Results for crystals that contain platinum: formation energy and mean nearest-neighbour distance

The following table holds calculated values of the formation energy and mean nearest-neighbour distance for 16 crystals that contain platinum. The calculations were done with PET-OMat-S in UPET 0.3.1.

| crystal | formation energy (eV/atom) | mean nearest-neighbour distance (Å) |
|---|---|---|
| LaPt5 (P6/mmm) | -0.79 | 2.788 |
| Zn2NiPt (Pmmm) | -0.40 | 2.592 |
| Ni5Pt3Si7Ge (Pm) | -0.51 | 2.348 |
| Mn2Ni3Pt3 (Pmmm) | -0.28 | 2.605 |
| NiPt (P3m1) | -0.02 | 2.562 |
| YPtSb (half-Heusler) | -1.21 | 2.864 |
| FeNi3Pt4 (P4mm) | -0.11 | 2.587 |
| Nb6AlPt (Pm-3) | -0.31 | 2.675 |
| NiCu5AgPt (Pmm2) | -0.01 | 2.555 |
| Li2Cd4NiPt (R-3m) | -0.29 | 2.752 |
| Pt5Mo (Cm) | -0.17 | 2.736 |
| GaPt3 (I4/mcm) | -0.44 | 2.660 |
| PtS (P4_2/mmc) | -0.44 | 2.334 |
| TiPdPt2Si4 (Pm) | -0.57 | 2.482 |
| Pt8Si7Ge (Pm) | -0.64 | 2.436 |
| Fe2NiPtB2 (Fmm2) | -0.17 | 2.193 |

When the crystals are compared by mean nearest-neighbour distance and by formation energy, no clear connection between the two is found. The formation energy is highest for NiCu5AgPt (-0.01 eV/atom) and lowest for YPtSb (-1.21 eV/atom).